The table below gives the density, Young's modulus and elastic constant C44 of 8 crystals of space group P4/mmm that contain oxygen, calculated with SevenNet-l3i5 in SevenNet.

<table>
<tr><th>crystal</th><th>density (g/cm³)</th><th>Young's modulus (GPa)</th><th>C44 (GPa)</th></tr>
<tr><td>SnPbSO2</td><td>7.4</td><td>127</td><td>26.67</td></tr>
<tr><td>SrCaRu2O6</td><td>5.7</td><td>138</td><td>48.21</td></tr>
<tr><td>SrCaFe2O6</td><td>4.8</td><td>158</td><td>61.60</td></tr>
<tr><td>RbLaRu2O6</td><td>6.7</td><td>170</td><td>61.58</td></tr>
<tr><td>Ce3ZrO8</td><td>6.8</td><td>201</td><td>50.91</td></tr>
<tr><td>Ba2GaSbO6</td><td>6.7</td><td>205</td><td>93.56</td></tr>
<tr><td>Ba3Ti2TaO9</td><td>6.8</td><td>212</td><td>89.86</td></tr>
<tr><td>BaHfAl2O6</td><td>7.3</td><td>271</td><td>117.30</td></tr>
</table>

There is a general tendency for the Young's modulus to be higher where the elastic constant C44 is higher, although the pattern is not strict. One departure from the trend involves SrCaFe2O6 and Ce3ZrO8. The elastic constant C44 is 61.60 GPa for SrCaFe2O6 and 50.91 GPa for Ce3ZrO8, whereas the Young's modulus is 158 GPa and 201 GPa respectively, so the Young's modulus of SrCaFe2O6 is lower despite its higher elastic constant C44.